Band gaps across crystals of space group I-42d that contain sulfur

Here are the band gaps of 6 crystals of space group I-42d that contain sulfur, as obtained from LAK calculations with VASP 6.6.1. Before these calculations, the structures had been relaxed with r2SCAN. The mean atomic mass column needs no calculation, since it is fixed by the formula.

| crystal | band gap (eV) | mean atomic mass (u) |
|---|---|---|
| CuInS2 | 0.675 | 61 |
| GaCuS2 | 1.619 | 49 |
| AgGaS2 | 1.975 | 60 |
| CdZnS2 | 2.399 | 60 |
| MgZnS2 | 3.849 | 38 |
| ZnBeS2 | 3.984 | 35 |

- ZnBeS2 has the largest band gap in the table at 3.984 eV, and CuInS2 the smallest band gap at 0.675 eV.
- The band gap and the mean atomic mass tend to move in opposite directions in this table.
- An exception to this is CdZnS2 compared with GaCuS2. Its band gap is larger (2.399 eV against 1.619 eV), and still its mean atomic mass (60 u) is higher than that of GaCuS2 (49 u).
- The mean band gap is 3.411 eV among the 3 crystals that contain zinc and 1.423 eV among the others.